The following table collects calculated values of the bulk modulus and linear thermal expansion coefficient at 300 K for 8 crystals of space group R-3c. Each value was obtained with PET-OMAD-S, as implemented in UPET.

```
crystal	bulk modulus (GPa)	linear thermal expansion at 300 K (×10⁻⁶/K)
AlBO3	204.04	6.3
AlF3	37.03	22.7
InBO3	161.15	4.5
GaBO3	197.24	6.8
In2S3	77.14	9.9
AlCl3	41.26	18.5
Ga2S3	90.73	11.2
Al2Se3	79.86	10.5
```

The bulk modulus ranges from 37.03 GPa for AlF3 to 204.04 GPa for AlBO3. Crystals with a larger linear thermal expansion coefficient at 300 K tend to have a lower bulk modulus. The tendency does not hold for Ga2S3 and In2S3. Of the two, Ga2S3 has the larger linear thermal expansion coefficient at 300 K, at 11.2 ×10⁻⁶/K compared with 9.9 ×10⁻⁶/K. Its bulk modulus, however, is higher: 90.73 GPa compared with 77.14 GPa. Down the group, the bulk modulus falls at each step: AlBO3 204.04 GPa, GaBO3 197.24 GPa, InBO3 161.15 GPa.